## Boron-doped crystals: maximum gap near the Fermi level and change in volume per atom

The table lists the maximum gap near the Fermi level and change in volume per atom of 10 boron-doped crystals, all calculated with r2SCAN in the unnamed plane-wave code.

```
crystal,crystal structure,defect,max. gap near the Fermi level (eV),change in volume (%)
Si2GeSn,R3m,"B-doped, cell of 28 atoms",0.336,-3.037
GaSb,zinc blende,"B-doped, cell of 32 atoms",0.448,-2.727
Si7Ge3,Cm,"B-doped, cell of 30 atoms",0.809,-3.052
MgSiN2,Pna2_1,"B-doped, cell of 32 atoms",4.340,-1.920
Si6GeSn,P-42m,"B-doped, cell of 32 atoms",0.219,-3.196
InCuSiSe4,I-4,"B-doped, cell of 35 atoms",1.491,-1.425
SiGe,P2_1,"B-doped, cell of 32 atoms",0.598,-2.636
SnC,P6_3mc,"B-doped, cell of 36 atoms",0.799,0.812
HfSi4C5,I-4,"B-doped, cell of 40 atoms",1.605,1.134
ZnSiO3,R-3,"B-doped, cell of 40 atoms",4.089,0.005
```

No crystal in the table exceeds the change in volume per atom of B-doped HfSi4C5, and none falls below that of B-doped Si6GeSn. Crystals with a larger change in volume per atom mostly have a larger maximum gap near the Fermi level as well.

B-doped SnC and B-doped MgSiN2 go against this tendency. B-doped SnC has the larger change in volume per atom (0.812 % against -1.920 %), yet its maximum gap near the Fermi level, 0.799 eV, is smaller than that of B-doped MgSiN2, 4.340 eV. The 4 crystals that contain germanium have a mean change in volume per atom of -2.980 %, the others one of -0.687 %.